Calculated linear thermal expansion coefficient at 300 K and minimum optical phonon frequency of crystals that contain aluminium

The table lists the linear thermal expansion coefficient at 300 K and minimum optical phonon frequency of 14 crystals that contain aluminium, calculated with PET-OMAD-S in UPET.

```
crystal            linear thermal expansion at 300 K (×10⁻⁶/K)  min. optical phonon at Γ (cm⁻¹)
NbAlO4 (P2/c)                                                5                            149.4
AlIn3As4 (P-4m2)                                             6                             44.7
Al2O3 (Cmc2_1)                                              -3                            160.3
Al2CuRh (P4/mmm)                                            15                            133.3
Al3BAs4 (R3m)                                                4                             53.5
Al4SbAs3 (I-42m)                                             3                             81.6
Sc3AlO (Pm-3m)                                              12                            229.8
Al2GaInP4 (P-42m)                                            3                             67.9
Al3AsP2 (Imm2)                                               3                            102.0
AlSb (wurtzite)                                              1                             48.0
ScAlPd2 (Heusler)                                           14                             95.7
Al2GaInN4 (P-42m)                                            3                            140.7
AlIn4P5 (I-4m2)                                              5                             54.2
Li2AlPd (F-43m)                                             18                            204.7
```

The linear thermal expansion coefficient at 300 K is largest for Li2AlPd, at 18 ×10⁻⁶/K, and smallest for Al2O3, at -3 ×10⁻⁶/K. Knowing the minimum optical phonon frequency of a crystal in this set gives little indication of its linear thermal expansion coefficient at 300 K.